# Young's modulus and transverse speed of sound of crystals that contain tin

We run PBEsol calculations in the unnamed plane-wave code on 12 crystals that contain tin and collect their Young's modulus and transverse speed of sound in the table below.

| crystal | structure | Young's modulus (GPa) | transverse speed of sound (km/s) |
|---|---|---|---|
| CaAu2Sn2 | C2/m | 52.53 | 1.43 |
| CuSn4 | Ccce | 48.29 | 1.52 |
| Ag2SnSeS2 | Cmc2_1 | 37.64 | 1.59 |
| GeSn2Se4 | C2/m | 43.56 | 1.66 |
| BeAg2SnSe4 | I-4 | 50.47 | 1.80 |
| Cu2HgSnTeSeS2 | Cm | 57.41 | 1.84 |
| ZnAg2SnS4 | I-42m | 51.76 | 1.96 |
| Ni7Cu4PdSn4 | Pmmm | 151.36 | 2.38 |
| Si2SnO6 | C2 | 53.12 | 2.51 |
| Si3Sn | C2/m | 118.21 | 3.61 |
| ZrGe2SnO8 | P-1 | 313.80 | 4.29 |
| Ge2SnN4 | Imma | 338.89 | 4.48 |

If we scan the Young's modulus column, Ge2SnN4 comes out on top and Ag2SnSeS2 ends up at the bottom. If we compare any two crystals, the one with the higher Young's modulus most often has the higher transverse speed of sound as well. Take CaAu2Sn2 and GeSn2Se4. The Young's modulus of CaAu2Sn2 is higher, 52.53 GPa against 43.56 GPa, but its transverse speed of sound, 1.43 km/s, is lower than that of GeSn2Se4, 1.66 km/s. If we split the table, the 3 crystals that contain germanium average 232.08 GPa in Young's modulus, while the rest average 68.98 GPa.